Below you find the distance to the site's neighbours and change in volume per atom for 17 point defects in crystals that contain nitrogen. The numbers are calculated values. We used GFN1-xTB in tblite 0.8.0.

| crystal | crystal structure | defect | mean distance to neighbours (Å) | change in volume (%) |
|---|---|---|---|---|
| BN | I-4m2 | 12.5% Si, −2% biaxial strain in the (001) plane | 1.73 | 10.51 |
| B4PN3 | Pmm2 | Te-doped, cell of 32 atoms | 2.11 | 4.32 |
| Ti4C3N | R-3m | Cl-doped, cell of 32 atoms | 2.33 | 3.89 |
| B3PN2 | P3m1 | 12.5% O | 1.96 | 3.37 |
| ScGa5N6 | R3 | O-doped, cell of 24 atoms | 2.12 | 2.76 |
| VN | NiAs type | 25% O | 2.05 | 2.55 |
| ScTi3N4 | Cmmm | 25% C | 2.12 | 2.06 |
| HfTi3N4 | R-3m | Bi-doped, cell of 32 atoms | 2.34 | 1.80 |
| Si5GeN8 | Pm | O-doped, cell of 28 atoms | 1.79 | 1.65 |
| B3P2N | Cmc2_1 | O-doped, cell of 48 atoms | 1.79 | 1.34 |
| B5As2N3 | R3m | 16.7% Sn | 2.10 | 1.10 |
| Ti6CN5 | C2/m | O-doped, cell of 24 atoms | 2.15 | 0.70 |
| B5PN4 | R3m | 8.33% C | 1.60 | 0.10 |
| GaInN2 | P-4m2 | Ge-doped, −2% biaxial strain in the (001) plane, cell of 32 atoms | 1.93 | 0.00 |
| B7P3N4 | R3m | 8.33% C | 1.66 | -0.09 |
| Ti2CN | Pmm2 | 12.5% O | 2.21 | -0.11 |
| TiN | rock salt | 12.5% Pd | 2.28 | -0.45 |

In this table, the distance to the site's neighbours and the change in volume per atom show no clear relation. The distance to the site's neighbours spans a range from 1.60 Å for B5PN4 with 8.33% C to 2.34 Å for Bi-doped HfTi3N4. The mean distance to the site's neighbours is 2.24 Å for the 6 crystals that contain titanium. It is 1.89 Å for all the others.